This entry collects calculated values of the density and volume per atom for 8 crystals of space group P3m1. All calculations were carried out in VASP at the PBEsol level.

| crystal | density (g/cm³) | volume per atom (Å³) |
|---|---|---|
| YIn4Sb3N8 | 6.345 | 16.773 |
| In5BP2N4 | 5.945 | 16.361 |
| V4GeSnC4 | 5.564 | 13.226 |
| Mg3Cd3Se2S4 | 3.877 | 24.854 |
| Si4Ge2PbC3 | 5.574 | 14.920 |
| TiTa2V5C4 | 8.463 | 11.651 |
| Ta2WMo2C5 | 12.438 | 10.650 |
| HfTi2W3N6 | 12.529 | 10.048 |

Taken as a whole, the data suggest that a larger volume per atom is usually accompanied by a lower density. An exception is YIn4Sb3N8 compared with V4GeSnC4: its volume per atom is larger, 16.773 Å³ against 13.226 Å³, yet its density, 6.345 g/cm³, is higher than the 5.564 g/cm³ of V4GeSnC4. The density of YIn4Sb3N8 exceeds that of V4GeSnC4 even though its volume per atom is larger. This follows from the mean atomic mass, which is 64 u for YIn4Sb3N8 and 44 u for V4GeSnC4. Separating the 4 crystals that contain carbon from the others gives mean volume per atom values of 12.612 Å³ and 17.009 Å³ respectively.